This record gives calculated elastic constant C33 and Poisson's ratio for 9 crystals that contain rhodium. The calculations were run in SevenNet with SevenNet-l3i5. Unlike the other columns, the mean atomic mass came directly from the composition.

| crystal | mean atomic mass (u) | C33 (GPa) | Poisson's ratio |
|---|---|---|---|
| NbRhIr2 (P4/mmm) | 145.1 | 373 | 0.3604 |
| FeRhGe (P-62m) | 77.1 | 178 | 0.3894 |
| Co2RhIr (P3m1) | 103.2 | 480 | 0.3363 |
| NbCo2Rh (P4/mmm) | 78.4 | 234 | 0.3775 |
| Al4CuRh (I422) | 45.7 | 175 | 0.4149 |
| NbNi2Rh (P4/mmm) | 78.3 | 271 | 0.3788 |
| TaCo2Rh (P4/mmm) | 100.4 | 250 | 0.3758 |
| Al3NiRhRu (P4mm) | 57.3 | 249 | 0.3725 |
| Al2Cu2Rh (R3m) | 56.8 | 254 | 0.3517 |

Al4CuRh came out with the highest Poisson's ratio, 0.4149. At the other end, Co2RhIr gave 0.3363. A higher Poisson's ratio mostly went together with a lower elastic constant C33. Against the tendency, NbNi2Rh shows a higher Poisson's ratio than Al3NiRhRu (0.3788 vs. 0.3725), while its elastic constant C33 is higher (271 GPa vs. 249 GPa).